Listed here are 13 single layers, each with its band gap and mean nearest-neighbour distance as calculated in CP2K at the PBE level.

```
crystal       band gap (eV)  mean nearest-neighbour distance (Å)
GaIn2Bi3S9             1.29                                2.614
Mo3Te5Se               1.09                                2.669
P2Te2Se                0.74                                2.740
GeSb2Te3Se             0.62                                2.950
ZrHf2TeSe2S3           0.22                                2.612
Re2Mo2SeS7             0.00                                2.404
TaTeS                  0.00                                2.590
Y2CIBrN                0.00                                2.195
TaSnS4                 0.00                                2.495
NbMoS4                 0.00                                2.434
GaCuTeSe               0.00                                2.474
W2MoSnSe2S6            0.00                                2.460
Nb3Se2S4               0.00                                2.503
```

The mean nearest-neighbour distance ranges from 2.195 Å for Y2CIBrN up to 2.950 Å for GeSb2Te3Se. There is a general tendency for the mean nearest-neighbour distance to be larger in crystals whose band gap is larger, with some exceptions. One exception to this is GaIn2Bi3S9, which has a larger band gap than GeSb2Te3Se (1.29 eV against 0.62 eV), yet its mean nearest-neighbour distance of 2.614 Å is smaller than the 2.950 Å of GeSb2Te3Se.